Calculations with GLLB-SC in GPAW 26.7.0 supply the minimum direct gaps of 8 crystals that contain boron, which the following table sets side by side. A prior relaxation with r2SCAN+D3(BJ) fixes the crystal structures used here. The formula alone fixes the mean atomic mass, so this column is not a computed result.

| crystal | structure | mean atomic mass (u) | minimum direct gap (eV) |
|---|---|---|---|
| AlB7N8 | Cm | 13.42 | 4.4 |
| AlB7N8 | P-6m2 | 13.42 | 5.5 |
| AlB6N7 | Fmm2 | 13.56 | 6.3 |
| B4PN3 | R-3m | 14.53 | 4.7 |
| AlBN2 | Pmm2 | 16.45 | 4.6 |
| B2PN | P-6m2 | 16.65 | 0.7 |
| BPS4 | I222 | 28.34 | 3.8 |
| AlBAs2 | Pmm2 | 46.91 | 1.2 |

The largest minimum direct gap belongs to AlB6N7 (6.3 eV) and the smallest to B2PN (0.7 eV). Sort the crystals by minimum direct gap, and their mean atomic masses mostly run the other way. With a minimum direct gap of 4.7 eV, B4PN3 outranks AlB7N8 (Cm) at 4.4 eV. Its mean atomic mass, however, comes out higher: 14.53 u for B4PN3 against 13.42 u for AlB7N8 (Cm).